# Crystals that contain molybdenum: mean nearest-neighbour distance, density and bulk modulus

The table lists the mean nearest-neighbour distance, density and bulk modulus of 15 crystals that contain molybdenum. We calculate all values with PET-OMat-S in UPET 0.3.1.

| crystal | structure | mean nearest-neighbour distance (Å) | density (g/cm³) | bulk modulus (GPa) |
|---|---|---|---|---|
| CrAl8Mo | C2/m | 2.66 | 4.019 | 110 |
| Ti2AlMo | Heusler | 2.75 | 5.665 | 147 |
| TaW4Mo3 | Cmmm | 2.74 | 15.382 | 264 |
| PtIrWMo | Pmm2 | 2.75 | 18.173 | 287 |
| W3Mo5N8 | C2/m | 2.17 | 11.747 | 350 |
| AgMo3 | P4/mmm | 2.72 | 9.976 | 160 |
| Nb2Mo2Se5S | Pm | 2.54 | 6.820 | 59 |
| TiNb2Mo3 | P4/mmm | 2.78 | 8.707 | 190 |
| Co2Cu3IrWMo | Pm | 2.51 | 12.563 | 208 |
| VMoGe4 | P2_1/m | 2.59 | 7.662 | 139 |
| HfTiNbMoO8 | P2 | 1.99 | 5.581 | 166 |
| ReMoO6 | P4/mbm | 1.89 | 5.719 | 161 |
| SrMoGeO6 | P312 | 2.00 | 4.696 | 98 |
| Mo3AsP2 | P-62c | 2.48 | 7.778 | 202 |
| Ga2MoB2 | Imm2 | 2.04 | 6.749 | 146 |

Crystals with a higher density tend to have a higher bulk modulus as well. Compared with HfTiNbMoO8, VMoGe4 goes against the trend. It has a higher density, 7.662 g/cm³ instead of 5.581 g/cm³, and still its bulk modulus of 139 GPa is lower than the 166 GPa of HfTiNbMoO8. Averaged over the 4 crystals that contain tungsten, the bulk modulus is 277 GPa. For the remaining crystals, the mean is 143 GPa.